# Crystals that contain sulfur: minimum direct gaps

The following table gives minimum direct gaps for 14 crystals that contain sulfur, as calculated by GPAW at the GLLB-SC level. All structures had been relaxed beforehand using PBEsol. Unlike the other columns, mean atomic mass does not come from the calculations but from the formula.

| crystal | minimum direct gap (eV) | mean atomic mass (u) |
|---|---|---|
| CdSO4 (I-4) | 7.321 | 34.7 |
| Rb2S (P6_3/mmc) | 5.333 | 67.7 |
| Na3SbS3 (R3c) | 4.376 | 41.0 |
| SiGeSeS3 (P1) | 3.588 | 46.0 |
| In2S3 (Cc) | 3.090 | 65.2 |
| Zn3CdS4 (P3m1) | 2.987 | 54.6 |
| MgZnCd2S4 (P3m1) | 2.962 | 55.3 |
| Sc2Cu2SeS3 (C2) | 2.817 | 49.0 |
| Cd6SeS5 (Cm) | 2.184 | 76.1 |
| Rb2SI3Br3 (R3m) | 1.704 | 91.5 |
| GaCuSeS (Cc) | 1.600 | 61.1 |
| MgHg2PbS4 (P3m1) | 1.403 | 95.1 |
| Cd3HgSeS3 (P3m1) | 1.281 | 89.1 |
| Cd6Te3Se2S (P3m1) | 0.801 | 103.9 |

Crystals with a larger minimum direct gap tend to have a lower mean atomic mass. Rb2S departs from the tendency relative to Sc2Cu2SeS3: minimum direct gap 5.333 eV against 2.817 eV, mean atomic mass 67.7 u against 49.0 u. Its mean atomic mass is thus higher although its minimum direct gap is larger. Minimum direct gap ranges from 0.801 eV for Cd6Te3Se2S to 7.321 eV for CdSO4. Mean minimum direct gap: 2.045 eV for the 6 crystals that contain selenium, 3.647 eV for the rest.

Some of these crystals exist only on paper. Calculations of this kind cannot show which of them can be made.